Calculated work function, maximum atomic spin moment and density of states near the Fermi level for films that contain silicon

The table holds calculated work function, maximum atomic spin moment and density of states near the Fermi level for 6 films that contain silicon. All runs used BLYP in SIESTA 5.4.2. I used structures that had already been relaxed with PBEsol.

```
crystal      crystal structure                    film  work function (eV)  max. spin moment of an atom (μB)  DOS within 0.2 eV of the Fermi level (states/eV per atom)
FeCoSi(110)                  –  8 Å, Fe at the surface               4.080                               2.7                                                       0.88
MnSi(001)                P2_13                   8.9 Å               3.717                               2.8                                                       0.53
MnCoSi(100)               Pnma                   8.4 Å               3.316                               3.5                                                       0.78
NiMoSi(110)       half-Heusler                   5.9 Å               4.096                               0.8                                                       0.82
VSi2(0001)              P6_422                  12.6 Å               3.572                               1.1                                                       0.60
Fe3Si(110)               Fm-3m                   3.9 Å               4.160                               2.7                                                       1.08
```

The density of states near the Fermi level and the work function tend to rise together in this table. Compare MnCoSi(100) with MnSi(001): MnCoSi(100) has the higher density of states near the Fermi level (0.78 states/eV per atom versus 0.53 states/eV per atom), but a work function (3.316 eV) that is smaller than that of MnSi(001) (3.717 eV). The highest density of states near the Fermi level in the table belongs to Fe3Si(110), at 1.08 states/eV per atom, and the lowest to MnSi(001), at 0.53 states/eV per atom.